## Calculated gap between filled and empty levels, maximum atomic spin moment and defect formation energy for point defects in crystals that contain oxygen

This page collects calculated gap between filled and empty levels, maximum atomic spin moment and defect formation energy for 17 point defects in crystals that contain oxygen. The calculations used PBEsol in VASP 6.6.1.

```
crystal    crystal structure                                                                   defect  gap between filled and empty levels (eV)  max. spin moment of an atom (μB)  defect formation energy (eV)
LiNbO3                   R-3                                             Nb vacancy, cell of 39 atoms                                      0.00                             0.804                         16.61
LaNbO4                I4_1/a                                             La vacancy, cell of 23 atoms                                      0.00                             0.386                         14.83
MgZnO2                  Cmmm                                             Zn vacancy, cell of 31 atoms                                      0.00                             0.291                          6.00
Lu2TaNbO8                 P2                        Nb-on-Lu antisite (site 2 of 2), cell of 24 atoms                                      0.00                             1.049                          4.90
Fe3PO7                   R3m                                       P-on-Fe antisite, cell of 33 atoms                                      0.00                             3.988                         -3.43
AlGaCu2O4               C2/m  Al vacancy, +2.4% biaxial strain in the (10-10) plane, cell of 31 atoms                                      0.00                             0.276                          9.60
HfCdO3                   R3c                                             Hf vacancy, cell of 69 atoms                                      0.00                             0.355                         17.11
CaLi2SiO4              I-42m                                      Ca-on-Li antisite, cell of 32 atoms                                      0.00                             0.166                          3.17
Ba2H3NO6               P-62m                                             Ba vacancy, cell of 23 atoms                                      0.00                             0.229                          9.65
BaSr4O5                 Immm                                O vacancy (site 3 of 3), cell of 29 atoms                                      0.00                             0.003                          6.45
Na2MoO4               spinel                                             Na vacancy, cell of 27 atoms                                      0.00                             0.093                          5.03
MgGeO3                   R-3                                             Mg vacancy, cell of 39 atoms                                      0.02                             0.243                          9.09
Sc2GaInO6                 R3                                             Ga vacancy, cell of 39 atoms                                      0.02                             0.377                          9.47
Na4SnO4                  P-1                                             Sn vacancy, cell of 35 atoms                                      0.07                             0.765                         10.52
CaTiSiO5                C2/c                                             Ca vacancy, cell of 31 atoms                                      0.19                             0.415                         10.08
TiSiO4                 F-43m                                             Ti vacancy, cell of 23 atoms                                      0.20                             0.664                         17.33
V2MnO6                  C2/m                                         O interstitial, cell of 28 atoms                                      0.51                             4.154                          1.20
```

The table shows no clear link between defect formation energy and gap between filled and empty levels. The Ti vacancy in TiSiO4 has the highest defect formation energy here (17.33 eV). The P-on-Fe antisite in Fe3PO7 has the lowest (-3.43 eV).

Defect energies are given for atoms exchanged with the pure elements. The defects themselves are neutral.